## Comparison of films that contain nickel by density of states near the Fermi level and maximum atomic spin moment

Here you will find 9 films that contain nickel with their density of states near the Fermi level and maximum atomic spin moment, each value calculated using AM05 as implemented in SIESTA.

<table>
<tr><th>crystal</th><th>crystal structure</th><th>film</th><th>DOS within 0.2 eV of the Fermi level (states/eV per atom)</th><th>max. spin moment of an atom (μB)</th></tr>
<tr><td>Fe4Ni3Ru2(10-10)</td><td>–</td><td>10 Å, Ru at the surface</td><td>1.36</td><td>2.6</td></tr>
<tr><td>VCrNi4(010)</td><td>–</td><td>7 Å, Cr at the surface</td><td>1.27</td><td>2.8</td></tr>
<tr><td>Mn2Fe4Ni3(10-10)</td><td>–</td><td>10 Å, Mn at the surface</td><td>1.20</td><td>3.8</td></tr>
<tr><td>Fe2Ni(10-10)</td><td>–</td><td>10 Å, Fe at the surface</td><td>1.11</td><td>2.9</td></tr>
<tr><td>MnCoNiPd(110)</td><td>Pmm2</td><td>8.6 Å</td><td>0.99</td><td>3.8</td></tr>
<tr><td>Ni2Cu5Pt7(11-20)</td><td>–</td><td>10 Å, Ni at the surface</td><td>0.96</td><td>0.7</td></tr>
<tr><td>FeNi(110)</td><td>P4/mmm</td><td>8.7 Å</td><td>0.88</td><td>2.9</td></tr>
<tr><td>FeNi2SiGe2(110)</td><td>–</td><td>8 Å, Fe at the surface</td><td>0.63</td><td>2.9</td></tr>
<tr><td>VNi2SiGe2(110)</td><td>–</td><td>8 Å, V at the surface</td><td>0.60</td><td>1.7</td></tr>
</table>

If you sort the entries by density of states near the Fermi level, the maximum atomic spin moment does not follow any clear pattern.